The table below lists the maximum gap near the Fermi level and maximum shift of a host atom of 6 point defects in crystals that contain platinum, all calculated with r2SCAN+rVV10 in the unnamed plane-wave code.

| crystal | crystal structure | defect | max. gap near the Fermi level (eV) | max. shift of a host atom (Å) |
|---|---|---|---|---|
| HfPtSn2S8 | P3m1 | Sn-on-S antisite (site 7 of 8), cell of 36 atoms | 0.27 | 0.72 |
| Na2PtC2 | P-3m1 | Na interstitial, cell of 31 atoms | 0.33 | 0.43 |
| PtSn3Se8 | P-3m1 | Se vacancy (site 4 of 4), cell of 35 atoms | 0.34 | 0.61 |
| ZrPtTeS3 | P3m1 | Zr vacancy, cell of 23 atoms | 0.58 | 0.63 |
| PtSnS4 | P2/m | S-on-Pt antisite, cell of 24 atoms | 1.09 | 0.23 |
| PtSn2Se3S3 | Cm | Se-on-S antisite (site 2 of 3), cell of 36 atoms | 1.21 | 0.03 |

No crystal here exceeds the Se-on-S antisite in PtSn2Se3S3 in maximum gap near the Fermi level, which reaches 1.21 eV, and none falls below the Sn-on-S antisite in HfPtSn2S8, at 0.27 eV. On the whole, the maximum shift of a host atom and the maximum gap near the Fermi level move in opposite directions: where the maximum shift of a host atom is larger, the maximum gap near the Fermi level is usually smaller. Compare the Zr vacancy in ZrPtTeS3 and the Na interstitial in Na2PtC2: the maximum shift of a host atom is larger for the Zr vacancy in ZrPtTeS3 (0.63 Å, against 0.43 Å), while the maximum gap near the Fermi level is larger (0.58 eV, against 0.33 eV).